## Crystals of space group P6_3/mmc: calculated density and mean nearest-neighbour distance

This table contains 14 crystals of space group P6_3/mmc. Their density and mean nearest-neighbour distance were computed in UPET with PET-OMAD-S. Unlike the other columns, the mean atomic mass follows directly from the formula.

\begin{tabular}{lrrr}
\hline
crystal & mean atomic mass (u) & density (g/cm³) & mean nearest-neighbour distance (Å) \\
\hline
MgCN2 & 16.08 & 2.46 & 1.4707 \\
Pd2Si & 80.31 & 9.62 & 2.5155 \\
CaAuSb & 119.60 & 8.04 & 2.8917 \\
InSiB & 51.24 & 4.99 & 2.3861 \\
NaLiSe2 & 46.97 & 3.61 & 2.6800 \\
SrAl2Bi2 & 111.91 & 5.90 & 2.8264 \\
LaRuSi & 89.36 & 7.09 & 2.6512 \\
Mn3Ir & 89.26 & 13.18 & 2.4483 \\
HfTiSi & 84.81 & 8.61 & 2.6650 \\
Zr3Al & 75.16 & 6.11 & 2.9933 \\
LiInSn & 80.16 & 5.78 & 2.9858 \\
Na3N & 20.74 & 2.13 & 2.4971 \\
ScZn3 & 60.27 & 6.38 & 2.7112 \\
Zr2CS & 56.63 & 6.26 & 2.3942 \\
\hline
\end{tabular}

The lowest density was calculated for Na3N and the highest for Mn3Ir, with values of 2.13 g/cm³ and 13.18 g/cm³ respectively. Where the density is higher, the mean atomic mass is mostly higher too. An exception is found in Pd2Si and SrAl2Bi2: the density of Pd2Si is higher (9.62 g/cm³ against 5.90 g/cm³), yet its mean atomic mass is lower (80.31 u against 111.91 u). Although the atoms of SrAl2Bi2 are heavier on average, its density is lower than that of Pd2Si. The reason is that more room is taken up per atom in SrAl2Bi2, 31.5 Å³ compared with 13.9 Å³, and density is given by the mean atomic mass over the volume per atom.